We calculated the surface energy, ionisation energy and mean nearest-neighbour distance of 7 films with (010) faces with LDA, using CP2K 2026.2, and the results are given below.

<table>
<tr><th>crystal</th><th>crystal structure</th><th>film</th><th>surface energy (J/m²)</th><th>ionisation energy (eV)</th><th>mean nearest-neighbour distance (Å)</th></tr>
<tr><td>SnSiO4(010)</td><td>Cmmm</td><td>9.7 Å</td><td>1.60</td><td>7.447</td><td>1.8305</td></tr>
<tr><td>TiO2(010)</td><td>Pbca</td><td>13.9 Å</td><td>1.35</td><td>8.055</td><td>1.8505</td></tr>
<tr><td>Al5SbAs2P2(010)</td><td>Imm2</td><td>8.1 Å</td><td>0.90</td><td>5.061</td><td>2.3932</td></tr>
<tr><td>Ga3As2P(010)</td><td>Imm2</td><td>5.9 Å</td><td>0.87</td><td>5.204</td><td>2.3771</td></tr>
<tr><td>AlGa2As3(010)</td><td>Imm2</td><td>6.0 Å</td><td>0.84</td><td>5.296</td><td>2.4265</td></tr>
<tr><td>Cd2HgTe2S(010)</td><td>Imm2</td><td>4.5 Å</td><td>0.29</td><td>5.325</td><td>2.5982</td></tr>
<tr><td>ZnBi(010)</td><td>Pbca</td><td>7.9 Å</td><td>0.25</td><td>4.573</td><td>2.6526</td></tr>
</table>

SnSiO4(010) had the highest surface energy, 1.60 J/m², and ZnBi(010) the lowest, 0.25 J/m². A higher surface energy tended to go with a smaller mean nearest-neighbour distance. A counterexample was Al5SbAs2P2(010) compared with Ga3As2P(010). Its surface energy of 0.90 J/m² exceeded the 0.87 J/m² of Ga3As2P(010), but its mean nearest-neighbour distance of 2.3932 Å was larger than the 2.3771 Å of Ga3As2P(010).